Effective hole mass, effective electron mass and band gap for a set of crystals that contain zinc

We used GPAW with r2SCAN to calculate the effective hole mass, effective electron mass and band gap of 9 crystals that contain zinc. The table shows the values. Structural relaxation had been done with PBE before these calculations.

| crystal | structure | hole mass (mₑ) | electron mass (mₑ) | band gap (eV) |
|---|---|---|---|---|
| Ba3ZnP2S | P4/mmm | 0.389 | 0.4 | 0.57 |
| ZnPbTe2 | P3m1 | 0.493 | 0.7 | 0.68 |
| Zn3CdO4 | P-43m | 0.381 | 0.1 | 0.69 |
| ZnCdTe2 | P3m1 | 0.250 | 0.1 | 1.12 |
| CaZn3O4 | Amm2 | 0.824 | 0.3 | 1.63 |
| MgZn3O4 | Amm2 | 0.721 | 0.3 | 1.70 |
| ZnGa4HgS8 | C2 | 0.510 | 0.2 | 2.06 |
| Li2ZnSiGeO6 | P2 | 2.914 | 0.5 | 3.96 |
| Li2ZnSi2O6 | P2 | 2.337 | 0.5 | 4.52 |

Crystals with a larger band gap mostly have a larger effective hole mass as well. For ZnCdTe2 and Ba3ZnP2S the order is not as expected. ZnCdTe2 has a larger band gap (1.12 eV against 0.57 eV) and a smaller effective hole mass (0.250 mₑ against 0.389 mₑ). The effective hole mass ranges from 0.250 mₑ for ZnCdTe2 to 2.914 mₑ for Li2ZnSiGeO6.